### Crystals of space group R-3m: Fermi velocity, density, density of states near the Fermi level and formation energy

With PBEsol in VASP 6.6.1, we calculate the Fermi velocity, density, density of states near the Fermi level and formation energy of 12 crystals of space group R-3m and list them below.

```
crystal  mean Fermi velocity (×10⁵ m/s)  density (g/cm³)  DOS within 0.2 eV of the Fermi level (states/eV per atom)  formation energy (eV/atom)
TiSnN2                             2.92             6.71                                                        0.2                     −0.6011
Sc2GeS                             4.28             4.32                                                        0.3                     −1.4147
TiAlN2                             5.08             4.83                                                        0.3                     −1.5626
NbGaO2                             5.59             6.50                                                        0.4                     −1.8096
Fe3Co                              3.81             8.57                                                        0.8                     −0.0039
CdPb                              11.40            10.14                                                        0.4                      0.0754
Mn2NF                              2.11             5.85                                                        0.7                     −0.7717
ZnSnSe2                            6.18             6.41                                                        0.2                     −0.4017
Cr2SeO                             3.00             6.14                                                        0.7                     −0.5017
HfCdBi2                            7.16            10.92                                                        0.4                      0.0021
PdPt3                              3.70            19.31                                                        1.8                     −0.0171
NaHgBr2                            2.00             5.75                                                        0.9                     −0.8652
```

Crystals with a higher density mostly have a higher formation energy as well. The tendency fails for NbGaO2 against Mn2NF: the density of NbGaO2 is higher (6.50 g/cm³ versus 5.85 g/cm³), and still its formation energy is lower (−1.8096 eV/atom versus −0.7717 eV/atom). Compare also TiSnN2 and ZnSnSe2: the density is 6.71 g/cm³ for TiSnN2 and 6.41 g/cm³ for ZnSnSe2, so TiSnN2 has the higher density. The formation energy, however, is lower for TiSnN2 (−0.6011 eV/atom) than for ZnSnSe2 (−0.4017 eV/atom).